Band gap, ionisation energy and surface energy for a set of films that contain indium

This table holds calculated values of the band gap, ionisation energy and surface energy for 12 films that contain indium, obtained with PBEsol in the unnamed code.

```json
[
  {"crystal": "Y2GaInN4(11-20)", "crystal structure": "R-3m", "film": "8.4 Å", "band gap (eV)": 0.8, "ionisation energy (eV)": 3.842, "surface energy (J/m²)": 1.9},
  {"crystal": "ScInN2(10-10)", "crystal structure": "R-3m", "film": "3.8 Å", "band gap (eV)": 0.4, "ionisation energy (eV)": 4.443, "surface energy (J/m²)": 1.8},
  {"crystal": "Mg2InCuS4(100)", "crystal structure": "I-42m", "film": "11.2 Å", "band gap (eV)": 1.2, "ionisation energy (eV)": 5.016, "surface energy (J/m²)": 1.1},
  {"crystal": "La2ScInO6(010)", "crystal structure": "P2_1/c", "film": "8.8 Å", "band gap (eV)": 2.8, "ionisation energy (eV)": 5.731, "surface energy (J/m²)": 1.1},
  {"crystal": "In3P2N(11-20)", "crystal structure": "P3m1", "film": "7.9 Å", "band gap (eV)": 0.7, "ionisation energy (eV)": 5.255, "surface energy (J/m²)": 0.5},
  {"crystal": "In5Sb2P3(100)", "crystal structure": "Imm2", "film": "8.6 Å", "band gap (eV)": 1.0, "ionisation energy (eV)": 4.947, "surface energy (J/m²)": 0.5},
  {"crystal": "AlGaInSb3(100)", "crystal structure": "Imm2", "film": "8.9 Å", "band gap (eV)": 0.6, "ionisation energy (eV)": 4.629, "surface energy (J/m²)": 0.5},
  {"crystal": "In6SbAs2P3(10-10)", "crystal structure": "P31m", "film": "12.8 Å", "band gap (eV)": 0.8, "ionisation energy (eV)": 4.958, "surface energy (J/m²)": 0.5},
  {"crystal": "AlIn4Sb5(010)", "crystal structure": "Cm", "film": "9.1 Å", "band gap (eV)": 0.7, "ionisation energy (eV)": 4.654, "surface energy (J/m²)": 0.5},
  {"crystal": "GaInSb2(11-20)", "crystal structure": "R3m", "film": "8.9 Å", "band gap (eV)": 0.6, "ionisation energy (eV)": 4.596, "surface energy (J/m²)": 0.5},
  {"crystal": "ZnInAsSe(11-20)", "crystal structure": "R3m", "film": "8.3 Å", "band gap (eV)": 1.3, "ionisation energy (eV)": 5.287, "surface energy (J/m²)": 0.4},
  {"crystal": "InCuSe2(11-20)", "crystal structure": "R3m", "film": "6.1 Å", "band gap (eV)": 0.3, "ionisation energy (eV)": 4.869, "surface energy (J/m²)": 0.4}
]
```

- The band gap and the ionisation energy largely go together: a larger band gap usually comes with a higher ionisation energy.
- Compared with InCuSe2(11-20), Y2GaInN4(11-20) has a larger band gap, 0.8 eV against 0.3 eV, but an ionisation energy that is lower, 3.842 eV against 4.869 eV.
- The band gap ranges from 0.3 eV for InCuSe2(11-20) to 2.8 eV for La2ScInO6(010).